Calculations with LDA+SOC in GPAW give the density of states near the Fermi level and Fermi velocity of the 8 crystals of two elements collected in the table. The geometries were not relaxed with the method used here but beforehand with PBE. The column for mean atomic mass is included for comparison. It is fixed by the formula rather than obtained from the calculations.

```
crystal  structure  DOS within 0.2 eV of the Fermi level (states/eV per atom)  mean Fermi velocity (×10⁵ m/s)  mean atomic mass (u)
ZrN      rock salt                                                        0.3                           10.02                 52.62
NbC      rock salt                                                        0.4                            7.93                 52.46
MoP        WC type                                                        0.4                            5.94                 63.46
WN         WC type                                                        0.5                            6.39                 98.92
Pt3W        I4/mmm                                                        0.7                            3.77                192.27
TaCu          R-3m                                                        0.8                            4.84                122.25
NbCu          R-3m                                                        0.9                            5.25                 78.23
TiCu          R-3m                                                        1.2                            3.25                 55.71
```

As a rule, though not always, the crystals whose Fermi velocity is higher are those whose density of states near the Fermi level is lower. Compare NbCu with Pt3W. The Fermi velocity of NbCu is 5.25 ×10⁵ m/s, that of Pt3W 3.77 ×10⁵ m/s, and yet the density of states near the Fermi level of NbCu (0.9 states/eV per atom) is higher than that of Pt3W (0.7 states/eV per atom). If we separate the 3 crystals that contain copper from the rest, we find a mean Fermi velocity of 4.45 ×10⁵ m/s for them and of 6.81 ×10⁵ m/s for the others. Of all the crystals listed, ZrN has the highest Fermi velocity (10.02 ×10⁵ m/s) and TiCu the lowest (3.25 ×10⁵ m/s).